# Crystals of space group P-6m2 compared by volume per atom and formation energy

Listed below are 16 crystals of space group P-6m2 together with their volume per atom and formation energy, as calculated in UPET 0.3.1 at the PET-OMAD-S level. Unlike the other columns, the mean atomic mass is fixed by the formula and was not computed.

```
crystal    volume per atom (Å³)  mean atomic mass (u)  formation energy (eV/atom)
Cd4CuAs3                 21.716                    92                        0.16
Rb3Ag3Bi2                34.002                   125                        0.14
InCuSn2                  22.622                   104                        0.09
PdIr                     14.308                   149                        0.07
Sc7Ti                    22.548                    45                        0.04
Zr3Hf                    22.270                   113                        0.00
Zn2SbI                   24.465                    95                       -0.08
InAu2Sn                  22.059                   157                       -0.22
Mg4CuAs3                 21.107                    48                       -0.23
NbIr6Mo                  14.395                   168                       -0.49
TaWMoN3                  10.219                    84                       -0.73
Y2AuP3                   20.635                    78                       -0.83
HfNbCN                   13.264                    74                       -1.00
Nb3VN4                   10.136                    48                       -1.32
TaNb2N3                  10.659                    68                       -1.35
ZrTaN2                   11.017                    75                       -1.65
```

- The largest volume per atom in the table belongs to Rb3Ag3Bi2, at 34.002 Å³, and the smallest to Nb3VN4, at 10.136 Å³.
- The volume per atom and the formation energy tend to rise together: a larger volume per atom mostly goes with a higher formation energy.
- Compare Zn2SbI with Cd4CuAs3. The volume per atom is 24.465 Å³ for Zn2SbI and 21.716 Å³ for Cd4CuAs3, so Zn2SbI has the larger volume per atom, but its formation energy is lower: -0.08 eV/atom against 0.16 eV/atom.
- If we separate out the 5 crystals that contain nitrogen, their mean volume per atom comes to 11.059 Å³, compared with 21.830 Å³ for the rest.